Results for films that contain silicon: work function and maximum atomic spin moment

This table gives calculated values of the work function and maximum atomic spin moment for 9 films that contain silicon. All values come from PBEsol calculations run in SIESTA.

```json
[
  {"crystal": "Mo3Si3S2O10(100)", "crystal structure": "–", "film": "10 Å, S at the surface", "work function (eV)": 5.1, "max. spin moment of an atom (μB)": 0.0},
  {"crystal": "Fe2Si(11-20)", "crystal structure": "P-3m1", "film": "5.8 Å", "work function (eV)": 4.8, "max. spin moment of an atom (μB)": 2.6},
  {"crystal": "FeRu2Si(110)", "crystal structure": "Heusler", "film": "6.3 Å", "work function (eV)": 4.7, "max. spin moment of an atom (μB)": 3.0},
  {"crystal": "Mn2Fe5Si7(110)", "crystal structure": "–", "film": "14 Å, Mn at the surface", "work function (eV)": 4.7, "max. spin moment of an atom (μB)": 1.6},
  {"crystal": "FePdSi4(11-20)", "crystal structure": "R-3m", "film": "3.8 Å", "work function (eV)": 4.6, "max. spin moment of an atom (μB)": 0.8},
  {"crystal": "MnSi(001)", "crystal structure": "P2_13", "film": "11.2 Å", "work function (eV)": 4.2, "max. spin moment of an atom (μB)": 2.9},
  {"crystal": "VSi2(0001)", "crystal structure": "–", "film": "8 Å, V at the surface", "work function (eV)": 4.1, "max. spin moment of an atom (μB)": 1.0},
  {"crystal": "V2Ni3Si4(111)", "crystal structure": "–", "film": "9 Å, V at the surface", "work function (eV)": 3.3, "max. spin moment of an atom (μB)": 1.5},
  {"crystal": "LaMnSi(100)", "crystal structure": "P4/nmm", "film": "8.0 Å", "work function (eV)": 2.5, "max. spin moment of an atom (μB)": 1.3}
]
```

The work function does not follow the maximum atomic spin moment in any clear way here. The largest maximum atomic spin moment in the table belongs to FeRu2Si(110) and the smallest maximum atomic spin moment to Mo3Si3S2O10(100).